This entry collects the maximum gap near the Fermi level and maximum atomic spin moment of 8 point defects in crystals that contain aluminium. The values are results of LDA calculations performed with SIESTA. Before these calculations, the structures were relaxed with a different method, PBE.

| crystal | crystal structure | defect | max. gap near the Fermi level (eV) | max. spin moment of an atom (μB) |
|---|---|---|---|---|
| Sc3Al2InN6 | P3m1 | Fe-doped, cell of 36 atoms | 1.00 | 3.70 |
| Al3InO6 | R3 | 4.17% N | 2.35 | 0.61 |
| Al2O3 | R-3c | Cd-doped, cell of 40 atoms | 4.62 | 0.11 |
| ScAlN2 | P3m1 | C-doped, cell of 36 atoms | 2.03 | 0.49 |
| AlIn3O6 | R3 | Al vacancy, cell of 39 atoms | 1.49 | 0.32 |
| AlN | zinc blende | N interstitial, cell of 55 atoms | 1.08 | 0.59 |
| YAlO3 | R-3c | Zn-doped, cell of 40 atoms | 4.99 | 0.09 |
| Al3InN4 | P-43m | Cd-doped, cell of 32 atoms | 2.33 | 0.13 |

The largest maximum gap near the Fermi level in the table belongs to Zn-doped YAlO3 (4.99 eV). The smallest is that of Fe-doped Sc3Al2InN6 (1.00 eV). Crystals with a larger maximum gap near the Fermi level tend, on the whole, to have a smaller maximum atomic spin moment. Compare Al3InO6 with 4.17% N and the Al vacancy in AlIn3O6: the maximum gap near the Fermi level is larger for Al3InO6 with 4.17% N (2.35 eV against 1.49 eV), whereas the maximum atomic spin moment of Al3InO6 with 4.17% N is larger (0.61 μB against 0.32 μB). This does not follow the tendency.